MACE-MPA-0 calculations in MACE 0.3.16 supply the surface energy and mean nearest-neighbour distance for the 11 films with (001) faces of this table.

```json
[
  {"crystal": "PtBi2(001)", "crystal structure": "Pa-3", "film": "13.4 Å", "surface energy (J/m²)": 0.4, "mean nearest-neighbour distance (Å)": 2.786},
  {"crystal": "ZnSiO3(001)", "crystal structure": "C2/m", "film": "11.0 Å", "surface energy (J/m²)": 0.7, "mean nearest-neighbour distance (Å)": 1.784},
  {"crystal": "InN(001)", "crystal structure": "rock salt", "film": "7.1 Å", "surface energy (J/m²)": 0.8, "mean nearest-neighbour distance (Å)": 2.340},
  {"crystal": "HfGeO4(001)", "crystal structure": "I4_1/a", "film": "7.8 Å", "surface energy (J/m²)": 0.9, "mean nearest-neighbour distance (Å)": 1.851},
  {"crystal": "Al(001)", "crystal structure": "fcc", "film": "4.0 Å", "surface energy (J/m²)": 0.9, "mean nearest-neighbour distance (Å)": 2.852},
  {"crystal": "LaMg2Ni(001)", "crystal structure": "Cmcm", "film": "16.5 Å", "surface energy (J/m²)": 1.0, "mean nearest-neighbour distance (Å)": 2.730},
  {"crystal": "NbGaO4(001)", "crystal structure": "P2/c", "film": "7.4 Å", "surface energy (J/m²)": 1.0, "mean nearest-neighbour distance (Å)": 1.921},
  {"crystal": "CoNiSi2(001)", "crystal structure": "P2_1", "film": "4.4 Å", "surface energy (J/m²)": 1.4, "mean nearest-neighbour distance (Å)": 2.309},
  {"crystal": "LuNbO4(001)", "crystal structure": "P2_1", "film": "16.0 Å", "surface energy (J/m²)": 1.9, "mean nearest-neighbour distance (Å)": 2.031},
  {"crystal": "HfTa2C3(001)", "crystal structure": "I4/mmm", "film": "6.7 Å", "surface energy (J/m²)": 2.1, "mean nearest-neighbour distance (Å)": 2.201},
  {"crystal": "Cr(001)", "crystal structure": "bcc", "film": "5.6 Å", "surface energy (J/m²)": 3.4, "mean nearest-neighbour distance (Å)": 2.462}
]
```

The surface energy and the mean nearest-neighbour distance vary here without a clear connection. Al(001) has the largest mean nearest-neighbour distance in the table (2.852 Å). The smallest belongs to ZnSiO3(001) (1.784 Å).